## Densities of states near the Fermi level for crystals that contain tin

Below are the densities of states near the Fermi level of 17 crystals that contain tin. These were computed, not measured. We used LDA as run in CP2K 2026.2. No calculation was needed for the mean atomic mass. The formula fixed it.

```
crystal      structure  mean atomic mass (u)  DOS within 0.2 eV of the Fermi level (states/eV per atom)
ZnSnTe2           R-3m                 109.8                                                       0.32
Zn3SnTe4        P4/mmm                 103.2                                                       0.31
Cd3SnTeSe3        P4mm                 102.6                                                       0.20
Cu2AgSn             Pm                  88.4                                                       0.24
CaSn              Cmcm                  79.4                                                       0.52
SiSn         rock salt                  73.4                                                       0.49
GeSn4C3          P-4m2                  72.9                                                       0.11
MoSnSe2S2         P3m1                  72.8                                                       0.27
TiNi2Sn        Heusler                  71.0                                                       0.64
AlCuSn            Fmmm                  69.7                                                       0.36
Ni3Sn2S2          R-3m                  68.2                                                       0.50
SnC            WC type                  65.4                                                       0.43
Sc2Ni2Sn        P4/mbm                  65.2                                                       0.66
Si2Sn3C3          P3m1                  56.0                                                       0.19
CuSnO2            P4mm                  53.6                                                       0.38
Si3Ge2Sn2C3        R3m                  50.3                                                       0.16
Si3GeSn2C4         R3m                  44.2                                                       0.10
```

The density of states near the Fermi level ranged from 0.10 states/eV per atom for Si3GeSn2C4 to 0.66 states/eV per atom for Sc2Ni2Sn. In these crystals, the density of states near the Fermi level did not follow the mean atomic mass in any clear way. The 3 crystals that contain nickel had a mean density of states near the Fermi level of 0.60 states/eV per atom. The others averaged 0.29 states/eV per atom. By mean atomic mass, SiSn and GeSn4C3 were almost twins, with 73.4 u and 72.9 u. By density of states near the Fermi level they were not, with 0.49 states/eV per atom and 0.11 states/eV per atom.